## Work function and density of states near the Fermi level of sheets that contain niobium: calculated values

The table lists 9 sheets that contain niobium together with their work function and density of states near the Fermi level. All values were calculated with LDA in GPAW 26.7.0. The geometries used here come from an earlier relaxation with PBE+D3(BJ).

| crystal | form | work function (eV) | DOS within 0.2 eV of the Fermi level (states/eV per atom) |
|---|---|---|---|
| Nb2PdS6 | 2 layers | 5.9 | 0.159 |
| ScNbSe2S2 | 2 layers | 6.0 | 0.189 |
| NbSbSe4 | 3 layers | 5.6 | 0.194 |
| NbFeSe4 | single layer | 5.0 | 0.285 |
| NbWSe2S2 | 2 layers | 5.8 | 0.433 |
| NbMoSe2S2 | single layer | 5.9 | 0.464 |
| NbMoS4 | single layer | 6.3 | 0.494 |
| NbIN | turned 180°, I over N | 3.9 | 0.553 |
| NbS2 | turned 180°, S over Nb | 6.4 | 0.841 |

- For NbS2 the density of states near the Fermi level is 0.841 states/eV per atom, the highest value in the table. For Nb2PdS6 it is 0.159 states/eV per atom, the lowest value.
- We look for a trend between the density of states near the Fermi level and the work function. This table shows none.
- Consider only the 5 crystals that contain selenium. Their mean density of states near the Fermi level comes to 0.313 states/eV per atom. The remaining crystals give a mean of 0.512 states/eV per atom.